Maximum atomic spin moments of crystals of three elements

This table contains 10 crystals of three elements with their maximum atomic spin moments, calculated with PBE in CP2K. Input structures: relaxed with PBEsol. The column for mean atomic mass is computed from the formula alone.

```
crystal	structure	mean atomic mass (u)	max. spin moment of an atom (μB)
CsMnCl3	R-3m	59	4.824
LiMnO2	P-1	23	3.868
MnZn4Ni3	P4/mmm	62	3.354
FeRu2Pb	Heusler	116	3.240
CrCuS2	R3m	45	3.138
LiCrO2	R-3m	23	3.054
V3Mn3Sn2	P-6m2	69	1.861
Co3PtSi4	Amm2	61	0.593
Al4Co3Ni	Im-3m	43	0.330
CuRh2O4	spinel	48	0.303
```

Maximum atomic spin moment and mean atomic mass show no clear relation in this table. Crystals that contain manganese (4 entries) have a mean maximum atomic spin moment of 3.477 μB, the others one of 1.776 μB.